What follows is a set of 12 iron-doped crystals, with the distance to the site's neighbours and substitution energy of each worked out by calculation with MACE-MPA-0 in MACE.

| crystal | crystal structure | defect | mean distance to neighbours (Å) | substitution energy (eV) |
|---|---|---|---|---|
| Ru6WMo | P-6m2 | Fe-doped, cell of 24 atoms | 2.711 | 0.45 |
| Ti4Al2CN | P-3m1 | Fe-doped, cell of 32 atoms | 2.917 | 1.70 |
| NbAlCo2 | Heusler | Fe-doped, cell of 32 atoms | 2.549 | -0.07 |
| ScAl | R-3m | Fe-doped, +4.5% biaxial strain in the (111) plane, cell of 32 atoms | 2.895 | 0.74 |
| MnAl2Si | P6_3/mmc | Fe-doped, cell of 32 atoms | 2.565 | 0.38 |
| GaAlN2 | Pmc2_1 | Fe-doped, cell of 32 atoms | 2.004 | 2.35 |
| Ni | fcc | Fe-doped, cell of 27 atoms | 2.486 | -0.30 |
| Ga3AsP2 | P3m1 | Fe-doped, cell of 24 atoms | 2.320 | 1.50 |
| V3Si | Pm-3n | Fe-doped, cell of 32 atoms | 2.695 | -0.02 |
| HfCo2Sn | Heusler | Fe-doped, cell of 32 atoms | 2.679 | 0.20 |
| In2Ni3Se2 | R-3m | Fe-doped, cell of 28 atoms | 2.328 | 0.55 |
| PtSi | Pnma | Fe-doped, cell of 32 atoms | 2.585 | 0.53 |

There is no obvious pattern linking the distance to the site's neighbours to the substitution energy in this set. No crystal in the table has a distance to the site's neighbours above that of Fe-doped Ti4Al2CN, which comes to 2.917 Å, and none falls below that of Fe-doped GaAlN2, at 2.004 Å. These energies are for neutral defects, with atoms exchanged against the pure elements.